## Calculated electronic permittivity, elastic constant C13 and band gap across crystals that contain bromine

Calculations with PBEsol in VASP supply the electronic permittivity, elastic constant C13 and band gap of 10 crystals that contain bromine, which the following table sets side by side.

| crystal | structure | electronic relative permittivity | C13 (GPa) | band gap (eV) |
|---|---|---|---|---|
| Ag3BrCl2 | I4/mmm | 5.799 | 44.08 | 0.4 |
| Tl3IBr2 | P-6m2 | 5.595 | 18.89 | 1.6 |
| LaBr3 | P6_3/m | 4.640 | 28.79 | 3.2 |
| Sc2BiBrO4 | P4/mmm | 4.610 | 61.21 | 2.2 |
| NaAgBr2 | R-3m | 4.145 | 26.02 | 2.0 |
| Sr2H2BrCl | P4mm | 3.896 | 29.65 | 3.7 |
| K2IBrO6 | R3m | 3.489 | 13.54 | 2.8 |
| Cs3I2Br | P4/mmm | 3.402 | 7.08 | 3.8 |
| BaBrF | P4/nmm | 3.345 | 34.82 | 4.7 |
| CsBrF6 | R-3 | 2.428 | 4.10 | 4.0 |

Where the electronic permittivity is higher, the band gap tends to be smaller. The trend does not hold for LaBr3 and NaAgBr2. The electronic permittivity of LaBr3 (4.640) exceeds that of NaAgBr2 (4.145), while the band gap of LaBr3 (3.2 eV) is larger than the 2.0 eV of NaAgBr2. Between CsBrF6, at 2.428, and Ag3BrCl2, at 5.799, lie the electronic permittivities of all the other crystals.

PBEsol tends to give band gaps that are smaller than the measured values.